Here are the maximum shift of a host atom, maximum gap near the Fermi level and defect formation energy I calculated for 7 point defects in crystals that contain arsenic, using LDA as implemented in VASP.

| crystal | crystal structure | defect | max. shift of a host atom (Å) | max. gap near the Fermi level (eV) | defect formation energy (eV) |
|---|---|---|---|---|---|
| AlGa2AsP2 | P3m1 | P-on-As antisite, cell of 24 atoms | 0.063 | 1.3 | -0.316 |
| Al2InSb2As | I-4m2 | Sb-on-Al antisite, cell of 30 atoms | 0.426 | 0.4 | 1.529 |
| Al4GaAs5 | Imm2 | Ga interstitial, cell of 31 atoms | 0.182 | 1.0 | 2.754 |
| AlAs | wurtzite | As-on-Al antisite, cell of 36 atoms | 0.126 | 0.7 | 3.163 |
| Al6Sb2As3P | Pmm2 | Al vacancy (site 1 of 6), cell of 23 atoms | 0.272 | 0.7 | 3.812 |
| Al4AsP3 | Amm2 | Al vacancy (next to 4 P), −1.2% biaxial strain in the (001) plane, cell of 31 atoms | 0.165 | 0.8 | 5.138 |
| LiAsO3 | R-3 | Li vacancy, cell of 39 atoms | 0.104 | 3.8 | 6.062 |

The Sb-on-Al antisite in Al2InSb2As comes out with the largest maximum shift of a host atom in the table (0.426 Å), and the P-on-As antisite in AlGa2AsP2 with the smallest maximum shift of a host atom (0.063 Å). The maximum shift of a host atom and the maximum gap near the Fermi level broadly run against each other here, so that a larger maximum shift of a host atom usually comes with a smaller maximum gap near the Fermi level. An example that does not follow the pattern is the Ga interstitial in Al4GaAs5, whose maximum shift of a host atom of 0.182 Å exceeds the 0.126 Å of the As-on-Al antisite in AlAs, while the maximum gap near the Fermi level of the Ga interstitial in Al4GaAs5 (1.0 eV) is larger than that of the As-on-Al antisite in AlAs (0.7 eV). The defects are all neutral, and their energies refer to atoms exchanged with the pure elements.